The table below lists formation energy, density of states near the Fermi level, minimum optical phonon frequency and band gap for 15 crystals that contain aluminium. All values were calculated with PBEsol in VASP.

```
crystal,formation energy (eV/atom),DOS within 0.2 eV of the Fermi level (states/eV per atom),min. optical phonon at Γ (cm⁻¹),band gap (eV)
Al3Rh2Ru (P4/mmm),-0.9715,0.271,121,0.00
LiAl2Cu (P-3m1),0.0314,0.284,164,0.00
Li2AlTl (Heusler),-0.1505,0.297,132,0.00
Al4CuRu (Cmmm),-0.3516,0.321,-62,0.00
Al2Ir (I4/mmm),-0.7009,0.338,207,0.00
MgAl3 (Cmmm),0.0102,0.386,114,0.00
Al3CoNiRh (P4mm),-0.7820,0.450,137,0.00
Al4CuRu (I422),-0.3210,0.495,148,0.00
Al2Mo (Fmmm),-0.0293,0.571,61,0.00
TiNbAl2 (Cmmm),-0.3663,0.632,138,0.00
Ta3Al2W3 (R32),-0.1087,0.841,69,0.00
AlFePdRh (Pmmm),-0.4699,0.850,57,0.00
Ta2AlRu (I4/mmm),-0.1756,0.954,88,0.00
Th2Al (I4/mcm),-0.2258,0.982,72,0.00
AlCoCuIr (F-43m),-0.2536,1.039,166,0.00
```

Knowing the density of states near the Fermi level of a crystal here tells you little about its minimum optical phonon frequency.

The phonon frequencies are listed in the table. Imaginary frequencies appear there with a negative sign. A structure with such a frequency is not stable in this form.